Table of density and mean nearest-neighbour distance for crystals that contain lanthanum

Calculated values (CHGNet 0.3.0, the chgnet package) of the density and mean nearest-neighbour distance for 11 crystals that contain lanthanum follow. The formula alone determines the mean atomic mass given in the table.

<table>
<tr><th>crystal</th><th>density (g/cm³)</th><th>mean atomic mass (u)</th><th>mean nearest-neighbour distance (Å)</th></tr>
<tr><td>LaMg (CsCl type)</td><td>4.33</td><td>81.6</td><td>3.439</td></tr>
<tr><td>CsLaNF (R3m)</td><td>5.51</td><td>76.2</td><td>2.675</td></tr>
<tr><td>La8Se3S3N4 (Pm)</td><td>5.34</td><td>83.4</td><td>2.593</td></tr>
<tr><td>LaRu2Si2 (I4/mmm)</td><td>7.32</td><td>79.4</td><td>2.573</td></tr>
<tr><td>NaLaO2 (I4_1/amd)</td><td>4.86</td><td>48.5</td><td>2.445</td></tr>
<tr><td>BaLaGaO4 (I4mm)</td><td>6.68</td><td>58.6</td><td>2.178</td></tr>
<tr><td>La2NiSnO6 (P2_1/c)</td><td>6.88</td><td>55.1</td><td>2.156</td></tr>
<tr><td>LaMnO3 (cubic perovskite)</td><td>6.55</td><td>48.4</td><td>2.135</td></tr>
<tr><td>La2TiGaO6 (P4/mmm)</td><td>6.66</td><td>49.1</td><td>2.124</td></tr>
<tr><td>LaTiNO2 (Pmma)</td><td>6.21</td><td>46.6</td><td>2.104</td></tr>
<tr><td>LaNbO4 (I4_1/a)</td><td>5.65</td><td>49.3</td><td>1.999</td></tr>
</table>

Of all entries, LaMg has the largest mean nearest-neighbour distance, at 3.439 Å, and LaNbO4 the smallest, at 1.999 Å. The tendency is clear but not strict: a higher mean atomic mass usually means a larger mean nearest-neighbour distance. LaNbO4 goes against this: its mean atomic mass is higher than that of LaMnO3 (49.3 u against 48.4 u), yet its mean nearest-neighbour distance is smaller (1.999 Å against 2.135 Å). One more exception: for La2NiSnO6 the mean atomic mass is higher than for NaLaO2, 55.1 u compared with 48.5 u, but the mean nearest-neighbour distance is smaller, 2.156 Å compared with 2.445 Å.